Computed band gap, electron affinity and ionisation energy across films with (110) faces

The table below lists the calculated band gap, electron affinity and ionisation energy of 8 films with (110) faces. All values were obtained with HSE06+D3(BJ) in VASP 6.6.1. The geometries were taken from an earlier relaxation with PBE.

| crystal | crystal structure | film | band gap (eV) | electron affinity (eV) | ionisation energy (eV) |
|---|---|---|---|---|---|
| InSb(110) | zinc blende | 4.7 Å | 1.68 | 3.53 | 5.2 |
| CuCl(110) | zinc blende | 9.6 Å | 2.70 | 3.77 | 6.5 |
| LuN(110) | rock salt | 10.1 Å | 1.56 | 2.11 | 3.7 |
| SrTe(110) | rock salt | 4.8 Å | 2.96 | 2.21 | 5.2 |
| KBH4(110) | F-43m | 4.7 Å | 6.59 | 1.09 | 7.7 |
| CsCl(110) | rock salt | 17.5 Å | 5.32 | 1.08 | 6.4 |
| AlAs(110) | zinc blende | 12.2 Å | 1.72 | 4.09 | 5.8 |
| InAs(110) | zinc blende | 13.1 Å | 1.08 | 4.16 | 5.2 |

The band gap ranges from 1.08 eV for InAs(110) to 6.59 eV for KBH4(110). When the crystals are compared pairwise, the one with the larger band gap mostly has the higher ionisation energy too. Not every pair follows the rule. For SrTe(110) the band gap is 2.96 eV and for AlAs(110) it is 1.72 eV, yet the ionisation energy of SrTe(110) (5.2 eV) is lower than that of AlAs(110) (5.8 eV).